**Crystals of four elements: effective hole mass and band gap**

The table lists the effective hole mass and band gap of 14 crystals of four elements, as calculated with revTPSS in VASP 6.6.1. All crystal structures had first been relaxed with r2SCAN before the values were calculated.

```
crystal      structure  hole mass (mₑ)  band gap (eV)
Ba3CaNb2O9    P6_3/mmc             2.9          3.294
Sr3HfSnO7         I4mm             1.3          3.247
Zn2AlGa3O8        R-3m             1.8          2.871
Ba3Hf2TiO9       P-3m1             1.2          2.730
Y3GeN3O2          Fmm2             0.9          2.308
Mg5Zn3Se4S4         Cm             0.5          2.121
Ba3Nb2SnO9    P6_3/mmc             0.9          1.805
Sc2AlIn2N5        R-3m             0.6          1.432
Sc2Cd3SnO8          Cm             3.4          1.115
MgCu2SiSe4      Pmn2_1             0.5          1.092
Zn3Cd5Se4S4         Cm             0.3          0.918
Sc2Ga2InN5         R3m             0.5          0.870
Sc3AlInN5         Imm2             0.5          0.842
Al7Sb2As2P3        R3m             0.3          0.339
```

Crystals with a larger effective hole mass tend to have a larger band gap as well. This tendency is not followed by Sc2Cd3SnO8 and Ba3Hf2TiO9. Although Sc2Cd3SnO8 has the larger effective hole mass (3.4 mₑ against 1.2 mₑ), its band gap is smaller (1.115 eV against 2.730 eV). The 7 crystals that contain oxygen have a mean effective hole mass of 1.8 mₑ, the others one of 0.5 mₑ.